Table of calculated volume per atom and density: crystals that contain manganese

Listed below are the volume per atom and density of 18 crystals that contain manganese, as calculated with PET-OMat-S+D3(BJ) in UPET 0.3.1. The mean atomic mass listed in the table is obtained from the formula alone, not from the calculations.

```
crystal	structure	volume per atom (Å³)	density (g/cm³)	mean atomic mass (u)
MnC2O6	P2_1/c	14.469	2.23	19
Ca2Ti2MnO8	C2/m	12.114	3.78	28
Ca2Mn3O8	C2/m	11.787	4.04	29
MnO2	P4_2nm	9.625	5.00	29
Rb2MnF6	Fm-3m	17.525	3.58	38
RbMnF3	cubic perovskite	15.720	4.17	39
Cs2MnH3F3	Fmm2	19.464	3.61	42
BaMnO3	P6_3/mmc	14.070	5.67	48
Cs2MnF6	Fm-3m	20.480	3.92	48
BaSrMnWO6	F-43m	13.768	6.75	56
BaSrMnWO6	R-3m	13.749	6.76	56
MnCdS2	Cm	23.076	4.16	58
Ba2MnWO6	Fm-3m	14.207	7.12	61
Cs2MnS2	Ibam	32.314	3.96	77
MgMnTe2	Pmn2_1	31.805	4.37	84
MnHg2S3	I-4m2	24.171	6.32	92
MnCdTeSe	R3m	29.224	5.31	93
MnPbI4	R-3m	36.392	5.85	128
```

The volume per atom is largest for MnPbI4 (36.392 Å³) and smallest for MnO2 (9.625 Å³). Crystals with a higher mean atomic mass tend to have a larger volume per atom as well. The tendency does not hold for BaSrMnWO6 (R-3m) and Rb2MnF6. With a mean atomic mass of 56 u, BaSrMnWO6 (R-3m) exceeds Rb2MnF6 (38 u), but its volume per atom, 13.749 Å³, is smaller than that of Rb2MnF6, 17.525 Å³. For the remaining crystals the mean volume per atom is 25.017 Å³, whereas for the 8 crystals that contain oxygen it is 12.974 Å³.